Using VASP 6.6.1 with PBEsol, the density and volume per atom of 11 crystals that contain indium were calculated, and they are listed in the following table. The mean atomic mass was not calculated with the method above. It follows from the chemical formula.

```
crystal     structure  density (g/cm³)  mean atomic mass (u)  volume per atom (Å³)
InTe           I4/mcm             6.59                   121                  30.6
La2In8Rh       P4/mmm             8.03                   118                  24.4
InAg3           P-6m2            10.03                   110                  18.1
InSe         P6_3/mmc             5.45                    97                  29.5
InGe      zinc blende             5.43                    94                  28.7
In2Se3            P-1             5.98                    93                  25.9
InCl           Cmc2_1             4.57                    75                  27.3
InP              Imm2             4.75                    73                  25.5
Ga3InP4            Cm             4.35                    56                  21.4
In2O3            R-3c             7.21                    56                  12.8
NaInH4          F-43m             4.04                    24                   9.7
```

Crystals with a higher density mostly have a higher mean atomic mass as well. In2O3 and InGe break the pattern. The density is 7.21 g/cm³ for In2O3 and 5.43 g/cm³ for InGe, yet the mean atomic mass of In2O3, 56 u, is lower than the 94 u of InGe. The atoms of InGe are heavier on average, yet InGe is the less dense of the two. This is because they take up more room, with a volume per atom of 28.7 Å³ against 12.8 Å³ for In2O3. The tendency also fails for InAg3 and InTe. Although InAg3 has the higher density, 10.03 g/cm³ against 6.59 g/cm³ for InTe, its mean atomic mass of 110 u is lower than that of InTe, which is 121 u. Density is the mean atomic mass divided by the volume per atom. For InTe the volume per atom is 30.6 Å³, against 18.1 Å³ for InAg3, and this outweighs the heavier atoms of InTe, which is therefore the less dense crystal. Among these crystals, the density is highest for InAg3 (10.03 g/cm³) and lowest for NaInH4 (4.04 g/cm³).